The table lists the electron affinity, ionisation energy and mean nearest-neighbour distance of 8 films that contain silver. All values were calculated with PBEsol in VASP.

| crystal | crystal structure | film | electron affinity (eV) | ionisation energy (eV) | mean nearest-neighbour distance (Å) |
|---|---|---|---|---|---|
| Ag2O3(010) | Fdd2 | 12.8 Å | 6.4 | 6.622 | 1.970 |
| Ag2SO4(010) | Fddd | 5.7 Å | 4.9 | 6.309 | 1.714 |
| LiAgF2(11-20) | P6_3/mmc | 5.9 Å | 4.4 | 6.213 | 2.000 |
| KAgO2(010) | P2_1/c | 7.4 Å | 3.8 | 4.071 | 2.116 |
| AlAgO2(11-20) | R-3m | 8.6 Å | 3.7 | 5.201 | 1.896 |
| Y2CoAgBi2(11-20) | R3m | 4.6 Å | 3.5 | 3.617 | 2.616 |
| Ba2AgSb(110) | Heusler | 8.7 Å | 2.8 | 2.908 | 3.483 |
| NaAgO(110) | I4/mmm | 6.6 Å | 2.4 | 3.981 | 2.126 |

Most crystals with a larger mean nearest-neighbour distance have a lower ionisation energy. The rule is not strict. Compare Ag2O3(010) with Ag2SO4(010). The mean nearest-neighbour distance is larger for Ag2O3(010) (1.970 Å) than for Ag2SO4(010) (1.714 Å). Still, the ionisation energy of Ag2O3(010) is higher, at 6.622 eV against 6.309 eV. At the top of the range in mean nearest-neighbour distance stands Ba2AgSb(110), with 3.483 Å. At the bottom stands Ag2SO4(010), with 1.714 Å.